For 17 crystals of three elements I calculated the volume per atom, shear modulus, elastic constant C33 and longitudinal speed of sound with SevenNet-l3i5, using SevenNet. The results are in the table.

```json
[
  {"crystal": "TaCrC2 (R-3m)", "volume per atom (Å³)": 9.89, "shear modulus (GPa)": 132.3, "C33 (GPa)": 427.69, "longitudinal speed of sound (km/s)": 6.71},
  {"crystal": "CrW7N8 (P3m1)", "volume per atom (Å³)": 10.04, "shear modulus (GPa)": 125.3, "C33 (GPa)": 595.48, "longitudinal speed of sound (km/s)": 5.04},
  {"crystal": "TaVC2 (P4/mmm)", "volume per atom (Å³)": 10.39, "shear modulus (GPa)": 152.2, "C33 (GPa)": 690.98, "longitudinal speed of sound (km/s)": 7.14},
  {"crystal": "HfNbN2 (P-6m2)", "volume per atom (Å³)": 11.40, "shear modulus (GPa)": 130.7, "C33 (GPa)": 446.16, "longitudinal speed of sound (km/s)": 6.23},
  {"crystal": "HfVO4 (I4_1md)", "volume per atom (Å³)": 11.56, "shear modulus (GPa)": 80.2, "C33 (GPa)": 278.71, "longitudinal speed of sound (km/s)": 6.42},
  {"crystal": "ZrHfN2 (P-6m2)", "volume per atom (Å³)": 11.97, "shear modulus (GPa)": 134.1, "C33 (GPa)": 513.38, "longitudinal speed of sound (km/s)": 6.58},
  {"crystal": "LiNi2Si (P6_3/mmc)", "volume per atom (Å³)": 12.18, "shear modulus (GPa)": 53.3, "C33 (GPa)": 161.33, "longitudinal speed of sound (km/s)": 6.20},
  {"crystal": "LiInO (P4/mmm)", "volume per atom (Å³)": 13.46, "shear modulus (GPa)": 51.6, "C33 (GPa)": 295.18, "longitudinal speed of sound (km/s)": 5.21},
  {"crystal": "FeRhSi (P-62m)", "volume per atom (Å³)": 13.57, "shear modulus (GPa)": 45.8, "C33 (GPa)": 155.82, "longitudinal speed of sound (km/s)": 5.43},
  {"crystal": "InCu2N (R-3m)", "volume per atom (Å³)": 13.67, "shear modulus (GPa)": 14.1, "C33 (GPa)": 120.14, "longitudinal speed of sound (km/s)": 3.89},
  {"crystal": "HfCoPt6 (P4/mmm)", "volume per atom (Å³)": 15.63, "shear modulus (GPa)": 77.9, "C33 (GPa)": 312.71, "longitudinal speed of sound (km/s)": 4.27},
  {"crystal": "TiWGe (I4mm)", "volume per atom (Å³)": 15.64, "shear modulus (GPa)": 70.5, "C33 (GPa)": 333.70, "longitudinal speed of sound (km/s)": 5.23},
  {"crystal": "ZnBeS2 (I-42d)", "volume per atom (Å³)": 17.07, "shear modulus (GPa)": 38.8, "C33 (GPa)": 102.19, "longitudinal speed of sound (km/s)": 6.19},
  {"crystal": "In6AsN5 (P31m)", "volume per atom (Å³)": 17.84, "shear modulus (GPa)": 36.6, "C33 (GPa)": 166.47, "longitudinal speed of sound (km/s)": 4.83},
  {"crystal": "AlBAs2 (R3m)", "volume per atom (Å³)": 18.90, "shear modulus (GPa)": 33.1, "C33 (GPa)": 169.49, "longitudinal speed of sound (km/s)": 5.32},
  {"crystal": "TiSiO4 (R-3m)", "volume per atom (Å³)": 20.62, "shear modulus (GPa)": 25.4, "C33 (GPa)": 153.24, "longitudinal speed of sound (km/s)": 8.72},
  {"crystal": "In2TlP3 (P3m1)", "volume per atom (Å³)": 26.90, "shear modulus (GPa)": 31.7, "C33 (GPa)": 96.03, "longitudinal speed of sound (km/s)": 4.14}
]
```

There was a general tendency for a larger volume per atom to go with a lower shear modulus. In6AsN5 and InCu2N did not fit this. The volume per atom of In6AsN5 was larger (17.84 Å³ against 13.67 Å³), but its shear modulus was higher, 36.6 GPa against 14.1 GPa. Another exception was ZrHfN2. Its volume per atom of 11.97 Å³ was larger than the 10.04 Å³ of CrW7N8, but its shear modulus, 134.1 GPa, was higher than the 125.3 GPa of CrW7N8. With almost equal volume per atom, 11.97 Å³ for ZrHfN2 and 12.18 Å³ for LiNi2Si, the two still differed clearly in shear modulus, 134.1 GPa against 53.3 GPa.